For this part of the report, 7 crystals of the WC type were calculated with PBE in Quantum ESPRESSO 7.5, and their minimum optical phonon frequency, density, maximum zone-centre phonon frequency without LO shift and lattice parameter c are given in the table.

```
crystal	min. optical phonon at Γ (cm⁻¹)	density (g/cm³)	max. phonon at Γ, no LO shift (cm⁻¹)	c (Å)
ZrHf	85	9.75	126	5.12
TiCu	117	6.41	239	4.56
MoSb	228	9.04	243	3.61
NbAs	251	7.84	258	3.49
TaAs	237	12.05	241	3.49
NbP	325	6.42	359	3.34
NbN	505	8.12	520	2.88
```

I found that a larger lattice parameter c usually went together with a lower minimum optical phonon frequency. In the series NbN 2.88 Å, NbP 3.34 Å, NbAs 3.49 Å, only one element changed, moving down a group of the periodic table, and the lattice parameter c increased at every step.